**Point defects in crystals that contain aluminium: maximum shift of a host atom and defect formation energy**

For 10 point defects in crystals that contain aluminium, the table gives the maximum shift of a host atom and defect formation energy obtained from MACE-MPA-0 calculations in MACE 0.3.16.

| crystal | crystal structure | defect | max. shift of a host atom (Å) | defect formation energy (eV) |
|---|---|---|---|---|
| AlCuO2 | P6_3/mmc | Al vacancy, cell of 31 atoms | 0.1 | 9.0 |
| Be2Al3GaO8 | Pm | O vacancy (site 5 of 8), cell of 41 atoms | 0.3 | 6.5 |
| Al4C3 | R-3m | Al vacancy (1-fold site), cell of 27 atoms | 0.3 | 3.4 |
| YAl2 | cubic Laves | Y vacancy, cell of 47 atoms | 0.1 | 2.4 |
| Al10WMo | P312 | Al vacancy (site 2 of 5), cell of 35 atoms | 0.1 | 1.6 |
| TiTa2NbAl12 | Pmmm | Nb-on-Al antisite (site 1 of 6), cell of 32 atoms | 0.1 | 1.4 |
| Al2FeB6 | C2/m | B vacancy (site 2 of 3), cell of 26 atoms | 0.3 | 1.2 |
| Al4CuRu | I422 | Cu vacancy, cell of 23 atoms | 0.1 | 0.9 |
| Al3InSb4 | P-43m | H interstitial, cell of 33 atoms | 0.5 | 0.9 |
| Al4Co2NiIr | Pmm2 | Co-on-Ni antisite, cell of 32 atoms | 0.0 | 0.1 |

No clear link between the defect formation energy and the maximum shift of a host atom appears among these crystals. Among these crystals, the Al vacancy in AlCuO2 has the highest defect formation energy, at 9.0 eV, while the Co-on-Ni antisite in Al4Co2NiIr has the lowest, at 0.1 eV. The defects are neutral, and their energies are for atoms exchanged with the pure elements.